**Results for crystals of space group P-3m1: density and volume per atom**

We look at 14 crystals of space group P-3m1 in this table. The density and volume per atom were calculated with r2SCAN, using VASP 6.6.1. No calculation is behind the mean atomic mass. You can read it off the formula.

| crystal | mean atomic mass (u) | density (g/cm³) | volume per atom (Å³) |
|---|---|---|---|
| Mo3C2 | 62.37 | 8.9 | 11.6 |
| Pb5Bi2Te2S6 | 126.77 | 7.4 | 28.4 |
| Ge2Sb2Te5 | 114.09 | 6.1 | 30.9 |
| Sn3P2 | 83.62 | 5.7 | 24.2 |
| Zr2B3 | 42.98 | 5.2 | 13.6 |
| Y2CF2 | 45.56 | 5.1 | 14.7 |
| Al3Ni2 | 39.67 | 4.9 | 13.5 |
| Ge2P3 | 47.64 | 4.7 | 16.8 |
| Te2S3 | 70.28 | 4.5 | 26.2 |
| SiGe2 | 57.78 | 4.4 | 21.8 |
| Mg3Sb2 | 63.29 | 4.0 | 26.2 |
| SiC2 | 17.37 | 3.2 | 9.0 |
| K2Br3 | 63.58 | 2.9 | 35.8 |
| Si2C | 22.73 | 2.9 | 13.1 |

K2Br3 has the largest volume per atom in the table, at 35.8 Å³. SiC2 has the smallest volume per atom, at 9.0 Å³. In most cases a higher mean atomic mass goes with a larger volume per atom. Compare Mo3C2 with Zr2B3. The mean atomic mass is 62.37 u for Mo3C2 and 42.98 u for Zr2B3. By the tendency, you would expect the opposite of what we find: the volume per atom of Mo3C2 is smaller, 11.6 Å³ against 13.6 Å³. Compare Pb5Bi2Te2S6 with K2Br3 as well. For Pb5Bi2Te2S6, the mean atomic mass is higher: 126.77 u against 63.58 u. The volume per atom of Pb5Bi2Te2S6 is smaller all the same, with 28.4 Å³ against 35.8 Å³. The mean volume per atom is 12.1 Å³ for the 4 crystals that contain carbon. It is 23.7 Å³ for all the others.